# Table of band gap and mean nearest-neighbour distance for crystals that contain scandium

Here you'll find 10 crystals that contain scandium. For each, the band gap and mean nearest-neighbour distance were calculated with PBE in Quantum ESPRESSO 7.5.

```
crystal,band gap (eV),mean nearest-neighbour distance (Å)
ScGa2InN4 (P3m1),1.098,2.02
ScAl2N3 (P3m1),2.941,1.94
Y2ScGaN4 (Cm),0.836,2.19
ScAgSe2 (P4/mmm),0.000,2.76
ScHfN2 (P4/mmm),0.000,2.26
Sc2In (P6_3/mmc),0.000,2.99
Ba3SrSc2Nb2O12 (P4mm),0.669,2.18
ScZr3N4 (Pm-3m),0.000,2.29
ScZr3N (Cmcm),0.000,2.40
ScTaPd2Ge2 (R3m),0.602,2.59
```

There is a general tendency here: the band gap is mostly smaller where the mean nearest-neighbour distance is larger. ScTaPd2Ge2 doesn't follow this tendency: its mean nearest-neighbour distance is larger than that of ScHfN2 (2.59 Å against 2.26 Å), yet its band gap is larger (0.602 eV against 0.000 eV).